# Calculated mean nearest-neighbour distance, band gap, density and effective electron mass of crystals of space group P-4m2

Listed here are the mean nearest-neighbour distance, band gap, density and effective electron mass of 6 crystals of space group P-4m2, as obtained from mBEEF calculations run in VASP.

| crystal | mean nearest-neighbour distance (Å) | band gap (eV) | density (g/cm³) | electron mass (mₑ) |
|---|---|---|---|---|
| Mg2SeS | 2.49 | 3.952 | 2.7 | 0.30 |
| Be4Te3Se | 2.37 | 2.523 | 4.9 | 0.39 |
| Al2CS | 2.06 | 0.904 | 2.7 | 0.28 |
| Al2CO | 1.92 | 1.591 | 3.1 | 0.29 |
| InBN2 | 1.78 | 1.140 | 6.4 | 0.18 |
| Na4InBH8Cl2O8 | 1.37 | 4.416 | 2.5 | 0.58 |

For this set of crystals, the mean nearest-neighbour distance and the density appear to vary independently of each other. No crystal in the table exceeds the mean nearest-neighbour distance of Mg2SeS, which is 2.49 Å, and none falls below that of Na4InBH8Cl2O8, which is 1.37 Å.